We calculated the lattice parameter c, density of states near the Fermi level and density of 8 crystals of space group P4/mbm with r2SCAN+rVV10, using VASP. The results are collected in the table. The mean atomic mass was not a result of the calculations. It follows from the formula.

```
crystal,mean atomic mass (u),c (Å),DOS within 0.2 eV of the Fermi level (states/eV per atom),density (g/cm³)
Lu2Pd2Pb,154,3.56,0.5,12.11
TiNb2Si2,58,3.50,0.2,6.19
Lu2Pd2Sn,136,3.60,0.5,10.99
Mo3B2,62,3.14,0.5,9.06
Mo3C2,62,2.94,0.6,9.45
Al2Mo3,68,3.34,0.7,7.51
TiTa2Si2,93,3.49,0.2,10.11
Zr2TiSi2,57,3.75,0.9,5.41
```

Across the table, the lattice parameter c gave no clear indication of the density of states near the Fermi level. The largest lattice parameter c in the table was found for Zr2TiSi2, at 3.75 Å. The smallest lattice parameter c was that of Mo3C2, at 2.94 Å. The 3 crystals that contain molybdenum had a mean lattice parameter c of 3.14 Å, the others one of 3.58 Å.